Defect formation energy and outward shift of the neighbours in a set of point defects in crystals that contain gallium

The following table contains calculated values: the defect formation energy and outward shift of the neighbours of 13 point defects in crystals that contain gallium, obtained with r2SCAN in VASP.

```
crystal	crystal structure	defect	defect formation energy (eV)	mean outward shift of neighbours (Å)
Ga2InP3	Cmc2_1	In vacancy, cell of 23 atoms	4.320	-0.100
AgGaS2	I-42d	Ag-on-Ga antisite, cell of 32 atoms	3.276	0.161
Al2Ga6AsP7	P3m1	P-on-Ga antisite (site 2 of 6), cell of 48 atoms	3.053	0.047
AlGa2As3	Cmc2_1	Al-on-As antisite (next to 1 Al and 3 Ga), cell of 24 atoms	2.982	0.047
GaIn5As5P	P3m1	As vacancy (site 3 of 5), cell of 35 atoms	2.782	-0.278
AlGa5As6	P3m1	Al-on-As antisite (site 2 of 6), cell of 36 atoms	2.778	0.021
Nb3Ga2	P4/mbm	Nb vacancy (6-fold site), cell of 29 atoms	2.719	-0.180
Al3Ga5As8	P3m1	As-on-Al antisite (site 3 of 3), cell of 48 atoms	2.643	0.144
AlGa5Sb6	P3m1	Ga vacancy (site 1 of 5), cell of 35 atoms	2.368	-0.255
GaInAs2	R3m	As-on-In antisite, cell of 28 atoms	1.939	-0.019
Ga2InAu2	P6_3/mmc	Au vacancy, cell of 29 atoms	1.424	-0.171
Ga2Cu	P4/mmm	Ga vacancy, cell of 23 atoms	0.972	-0.048
Ga2Au	antifluorite	Ga-on-Au antisite, cell of 24 atoms	0.096	0.027
```

The highest defect formation energy is found for the In vacancy in Ga2InP3 and the lowest for the Ga-on-Au antisite in Ga2Au. Sorting the crystals by defect formation energy gives no recognizable order in the outward shift of the neighbours. The As vacancy in GaIn5As5P and the Al-on-As antisite in AlGa5As6 have nearly the same defect formation energy (2.782 eV and 2.778 eV) but clearly different outward shifts of the neighbours: -0.278 Å and 0.021 Å.

The defects are neutral, and their energies refer to atoms exchanged with the pure elements.